We report here the maximum atomic spin moments of 6 crystals that contain phosphorus, as calculated at the SCAN level in GPAW. Prior to these calculations, all structures were relaxed with PBE. The mean atomic mass is not a calculated quantity but follows directly from the chemical formula.

```
crystal	structure	mean atomic mass (u)	max. spin moment of an atom (μB)
CsMn2P2	I4/mmm	60.95	2.237
Fe4AsP	P4mm	54.88	2.565
Fe4BiP	P4mm	77.22	2.744
Li2HfCoP2	P-4m2	52.21	1.450
MnMoP2	P-3m1	53.21	2.339
Fe2PI	P-6m2	67.39	2.593
```

The largest maximum atomic spin moment in the table is that of Fe4BiP (2.744 μB), and the smallest is that of Li2HfCoP2 (1.450 μB). Broadly speaking, the maximum atomic spin moment follows the mean atomic mass: where one is higher, the other is usually larger. CsMn2P2 and Fe4AsP depart from this pattern: with 60.95 u against 54.88 u, CsMn2P2 has the higher mean atomic mass, yet its maximum atomic spin moment of 2.237 μB is smaller than the 2.565 μB found for Fe4AsP. The mean atomic mass of Li2HfCoP2 (52.21 u) is close to that of MnMoP2 (53.21 u), whereas their maximum atomic spin moments differ appreciably (1.450 μB and 2.339 μB). Of the crystals in the table, 3 contain iron. Their mean maximum atomic spin moment is 2.634 μB, whereas the remaining crystals average 2.009 μB.